**Calculated outward shift of the neighbours and maximum gap near the Fermi level for point defects in crystals that contain molybdenum**

For 9 point defects in crystals that contain molybdenum, outward shift of the neighbours and maximum gap near the Fermi level were calculated with rVV10 using the unnamed code and are tabulated below.

```json
[
  {"crystal": "MoSeS", "crystal structure": "Pnma", "defect": "Se-on-S antisite, cell of 24 atoms", "mean outward shift of neighbours (Å)": 0.02, "max. gap near the Fermi level (eV)": 0.8},
  {"crystal": "W3MoS8", "crystal structure": "P-6m2", "defect": "Mo-on-W antisite (site 2 of 2), cell of 48 atoms", "mean outward shift of neighbours (Å)": 0.00, "max. gap near the Fermi level (eV)": 0.8},
  {"crystal": "WMo3Te4Se4", "crystal structure": "Imm2", "defect": "Se vacancy (next to 1 Mo and 2 W), cell of 23 atoms", "mean outward shift of neighbours (Å)": -0.09, "max. gap near the Fermi level (eV)": 0.5},
  {"crystal": "W3MoSe8", "crystal structure": "Imm2", "defect": "Se vacancy (site 2 of 4), cell of 23 atoms", "mean outward shift of neighbours (Å)": -0.09, "max. gap near the Fermi level (eV)": 0.6},
  {"crystal": "WMoTe4", "crystal structure": "C2/m", "defect": "Te vacancy (site 3 of 4), cell of 23 atoms", "mean outward shift of neighbours (Å)": -0.16, "max. gap near the Fermi level (eV)": 0.3},
  {"crystal": "MoTe2", "crystal structure": "R3m", "defect": "Te vacancy (site 1 of 2), cell of 35 atoms", "mean outward shift of neighbours (Å)": -0.07, "max. gap near the Fermi level (eV)": 0.4},
  {"crystal": "W2MoS6", "crystal structure": "Cm", "defect": "S vacancy (site 5 of 6), cell of 35 atoms", "mean outward shift of neighbours (Å)": -0.02, "max. gap near the Fermi level (eV)": 0.5},
  {"crystal": "WMo3Te8", "crystal structure": "P-6m2", "defect": "W-on-Mo antisite (site 2 of 2), cell of 36 atoms", "mean outward shift of neighbours (Å)": 0.00, "max. gap near the Fermi level (eV)": 0.7},
  {"crystal": "WMoSe2S2", "crystal structure": "P3m1", "defect": "S vacancy (next to 3 W), −1.5% biaxial strain in the (0001) plane, cell of 23 atoms", "mean outward shift of neighbours (Å)": -0.06, "max. gap near the Fermi level (eV)": 0.7}
]
```

Averaged over the 4 crystals that contain tellurium, the maximum gap near the Fermi level is 0.5 eV. Over the others it is 0.7 eV. Maximum gap near the Fermi level and outward shift of the neighbours tend to rise together. The trend does not hold for the Se vacancy in WMo3Te4Se4 and the Te vacancy in MoTe2. The Se vacancy in WMo3Te4Se4 has the larger maximum gap near the Fermi level, 0.5 eV against 0.4 eV, but its outward shift of the neighbours is smaller, -0.09 Å against -0.07 Å.